Using VASP at the PBEsol level, we have calculated the density, mean nearest-neighbour distance and net spin moment per atom of 6 crystals that contain zirconium. The results are collected in the table below.

| crystal | density (g/cm³) | mean nearest-neighbour distance (Å) | net moment per atom (μB) |
|---|---|---|---|
| ErZrC2 (R-3m) | 8.593 | 2.367 | 0.72 |
| Zr3V (Fm-3m) | 6.780 | 2.956 | 0.46 |
| ZrHfRuPb3O9 (P3m1) | 9.329 | 2.108 | 0.13 |
| ZrHf2VN4 (Cmmm) | 10.646 | 2.189 | 0.12 |
| ZrMn2GeO6 (R3) | 5.640 | 1.957 | 0.00 |
| ZrHfRu2O8 (C222) | 6.433 | 1.999 | 0.23 |

On the whole, the data show a positive tendency, with a larger mean nearest-neighbour distance mostly found alongside a larger net spin moment per atom. Comparing ZrHfRu2O8 with ZrHf2VN4 illustrates a departure from the trend. With a net spin moment per atom of 0.23 μB against 0.12 μB, ZrHfRu2O8 might be expected to follow the pattern, yet its mean nearest-neighbour distance of 1.999 Å is smaller than the 2.189 Å found for ZrHf2VN4.